Crystals that contain indium: calculated effective electron mass, formation energy and effective hole mass

The following table summarizes calculated effective electron mass, formation energy and effective hole mass for 15 crystals that contain indium. The calculations employed r2SCAN+rVV10 as implemented in the unnamed code. Whether all of these crystals can actually be made is not determined by calculations of this type, and some exist only in theory.

| crystal | structure | electron mass (mₑ) | formation energy (eV/atom) | hole mass (mₑ) |
|---|---|---|---|---|
| Al3GaInSb5 | R3m | 0.074 | -0.208 | 0.15 |
| AlGa4In3P8 | Pm | 0.168 | -0.460 | 0.23 |
| AlGaIn4N6 | Cm | 0.101 | -0.457 | 0.28 |
| In8TeSe6S | P3m1 | 0.120 | -0.627 | 0.34 |
| Y7ScIn4N12 | I4/mmm | 0.127 | -1.349 | 0.36 |
| Y5Sc3In4N12 | I-4m2 | 0.294 | -1.369 | 0.37 |
| InS | C2/m | 0.310 | -0.754 | 0.38 |
| ZnInAsTe | R3m | 0.053 | -0.435 | 0.40 |
| Sc4InN5 | Immm | 0.334 | -1.797 | 0.49 |
| Al2Ga3InN6 | P31m | 0.220 | -0.934 | 0.53 |
| Sc4InN5 | C2/m | 0.416 | -1.799 | 0.55 |
| Sc3AlInN5 | R3m | 0.494 | -1.589 | 0.63 |
| Y3GaInN5 | R3m | 0.459 | -1.225 | 0.68 |
| GaInSeS2 | Cmc2_1 | 0.202 | -0.820 | 0.82 |
| ZnIn2SnO6 | R3 | 0.205 | -1.841 | 2.02 |

A larger effective electron mass is, for the most part, accompanied by a lower formation energy. One departure from the trend concerns Y3GaInN5 and ZnIn2SnO6: the effective electron mass of Y3GaInN5 is larger (0.459 mₑ versus 0.205 mₑ), yet its formation energy (-1.225 eV/atom) is higher than that of ZnIn2SnO6 (-1.841 eV/atom). Similarly, InS and Y7ScIn4N12 depart from the trend: although the effective electron mass of InS is larger (0.310 mₑ compared with 0.127 mₑ), its formation energy is higher (-0.754 eV/atom versus -1.349 eV/atom).